Lattice parameter a and density for a set of crystals with the cubic perovskite structure

Calculations with PBEsol in VASP 6.6.1 give the lattice parameter a and density of the 9 crystals with the cubic perovskite structure listed here. Unlike the other columns, the mean atomic mass is not calculated but taken from the formula of each crystal.

| crystal | a (Å) | mean atomic mass (u) | density (g/cm³) |
|---|---|---|---|
| KCrCl3 | 4.872 | 39.5 | 2.8 |
| KSnI3 | 6.140 | 107.7 | 3.9 |
| TiPbS3 | 4.703 | 70.2 | 5.6 |
| EuNbO3 | 4.005 | 58.6 | 7.6 |
| SrSnS3 | 4.977 | 60.5 | 4.1 |
| CaNiH3 | 3.480 | 20.4 | 4.0 |
| KSnH3 | 4.295 | 32.2 | 3.4 |
| NaGeI3 | 5.755 | 95.3 | 4.1 |
| LaLuO3 | 4.199 | 72.4 | 8.1 |

- As a rule, the crystals with the larger lattice parameter a are also those whose mean atomic mass is higher.
- KCrCl3 and LaLuO3 go against this tendency. The lattice parameter a of KCrCl3 is larger (4.872 Å against 4.199 Å), while its mean atomic mass is lower: 39.5 u against 72.4 u.
- The same holds for KSnH3 and EuNbO3: although KSnH3 has a larger lattice parameter a, 4.295 Å compared with 4.005 Å, its mean atomic mass (32.2 u) is lower than that of EuNbO3 (58.6 u).